### Band gap and formation energy of crystals of space group I4mm that contain bromine

For 10 crystals of space group I4mm that contain bromine, the band gap and formation energy were calculated with r2SCAN using GPAW. The values are given below. The mean atomic mass in the table is not a result of the calculations but follows directly from the formula.

```
crystal       mean atomic mass (u)  band gap (eV)  formation energy (eV/atom)
Li6VBr7Cl                     45.8          2.428                       −1.78
Cs2SnPbBrCl5                  84.9          1.506                       −1.67
Cs2SnBr5Cl                    91.1          1.909                       −1.62
K2WBrCl5                      57.7          0.000                       −1.50
Cs2SnI4BrCl                  111.9          0.759                       −1.38
Rb2SnI4BrCl                  101.4          0.758                       −1.33
K2WBr5Cl                      77.4          0.000                       −1.32
K2SnI4BrCl                    91.1          0.795                       −1.28
Cs2AgBiI5Br                  129.7          1.144                       −1.20
Hg2IBr                       152.0          2.163                       −0.55
```

No monotonic change in band gap is seen when one element is replaced by the next one down its group: K2SnI4BrCl 0.795 eV, Rb2SnI4BrCl 0.758 eV, Cs2SnI4BrCl 0.759 eV. Within this table, formation energy cannot be predicted from band gap in any evident way. A mean band gap of 0.265 eV is obtained for the 3 crystals that contain potassium, compared with 1.524 eV for the others. These results say nothing about whether all the crystals can be produced. Some of them are purely hypothetical.